Calculated values of maximum zone-centre phonon frequency without LO shift and Young's modulus are reported here for 9 crystals of space group Cm. All calculations used MACE-MPA-0 as implemented in MACE.

```
crystal      max. phonon at Γ, no LO shift (cm⁻¹)  Young's modulus (GPa)
Ga3B3AsN5                                    1187                  115.9
YAl3Ga2N6                                     776                  213.3
Sc3Ga2InN6                                    589                  264.8
CaZn5O6                                       520                   79.7
Al4B2As5P                                     439                   88.1
NbW2Si5Ge                                     376                  387.1
Al2GaIn2As5                                   334                   70.5
MgZn3Se4                                      278                   57.1
Ge3Pb                                         252                   43.9
```

Crystals with a higher maximum zone-centre phonon frequency without LO shift tend to have a higher Young's modulus as well. Compared with NbW2Si5Ge, Ga3B3AsN5 has a higher maximum zone-centre phonon frequency without LO shift (1187 cm⁻¹ against 376 cm⁻¹) but a lower Young's modulus (115.9 GPa against 387.1 GPa), contrary to the tendency. NbW2Si5Ge has the highest Young's modulus, at 387.1 GPa. Ge3Pb has the lowest, at 43.9 GPa.